# Data on antimony-doped crystals that contain tin: change in volume per atom and distance to the site's neighbours

This table gives change in volume per atom and distance to the site's neighbours for 9 antimony-doped crystals that contain tin. They were computed in UPET at the PET-OMat-S level.

| crystal | crystal structure | defect | change in volume (%) | mean distance to neighbours (Å) |
|---|---|---|---|---|
| CdSnPb4Te6 | P-3m1 | Sb-doped, cell of 36 atoms | 0.445 | 3.151 |
| PbSnS2 | Pmmm | Sb-doped, cell of 24 atoms | 2.531 | 3.057 |
| Si5Sn3 | R3m | Sb-doped, +1.6% biaxial strain in the (0001) plane, cell of 32 atoms | 0.723 | 2.679 |
| Si2Ge3Sn | I-4m2 | Sb-doped, cell of 30 atoms | 0.340 | 2.668 |
| FeSn | P6/mmm | Sb-doped, cell of 36 atoms | 0.168 | 2.645 |
| Si2Ge5Sn | P3m1 | Sb-doped, cell of 32 atoms | 0.266 | 2.637 |
| Si5Sn | Imm2 | Sb-doped, cell of 30 atoms | 0.029 | 2.626 |
| HfSi2SnO8 | I-4m2 | Sb-doped, cell of 48 atoms | 0.714 | 2.249 |
| ZrMn2SnO6 | R3 | Sb-doped, cell of 40 atoms | -0.203 | 2.054 |

Across the table, the change in volume per atom tends to be larger in crystals whose distance to the site's neighbours is larger. Compare Sb-doped FeSn and Sb-doped HfSi2SnO8: the distance to the site's neighbours is 2.645 Å for Sb-doped FeSn and 2.249 Å for Sb-doped HfSi2SnO8, while the change in volume per atom is 0.168 % and 0.714 %. So the crystal with the larger distance to the site's neighbours here has the smaller change in volume per atom. Sb-doped PbSnS2 has the largest change in volume per atom, 2.531 %, while Sb-doped ZrMn2SnO6 has the smallest, -0.203 %.